The table below lists the distance to the site's neighbours and substitution energy of 7 antimony-doped crystals that contain oxygen. I calculated all values with PET-OMat-S in UPET 0.3.1.

| crystal | crystal structure | defect | mean distance to neighbours (Å) | substitution energy (eV) |
|---|---|---|---|---|
| LaAsO4 | I4_1/a | Sb-doped, cell of 60 atoms | 1.91 | 0.37 |
| GeSn3O8 | Cmmm | Sb-doped, cell of 24 atoms | 2.05 | 1.22 |
| CdSO4 | Pmn2_1 | Sb-doped, cell of 24 atoms | 2.48 | 2.01 |
| Mg4ZnO5 | R-3m | Sb-doped, cell of 40 atoms | 2.33 | 4.28 |
| Sn3PbO4 | – | Sb-doped, sheet, cell of 32 atoms | 2.10 | 0.40 |
| HfSi2SnO8 | I-4m2 | Sb-doped, cell of 48 atoms | 2.25 | 1.55 |
| SiSn3O8 | Cmmm | Sb-doped, cell of 24 atoms | 2.06 | 1.51 |

I see a general tendency for the distance to the site's neighbours to be larger when the substitution energy is higher. It is a tendency, not a law. The tendency does not hold for Sb-doped GeSn3O8 compared with Sb-doped Sn3PbO4. Although the substitution energy of Sb-doped GeSn3O8 is higher (1.22 eV against 0.40 eV), its distance to the site's neighbours, 2.05 Å, is smaller than the 2.10 Å of Sb-doped Sn3PbO4. The largest distance to the site's neighbours in the table belongs to Sb-doped CdSO4, at 2.48 Å, and the smallest to Sb-doped LaAsO4, at 1.91 Å. The defects are neutral, and their energies are for atoms exchanged with the pure elements.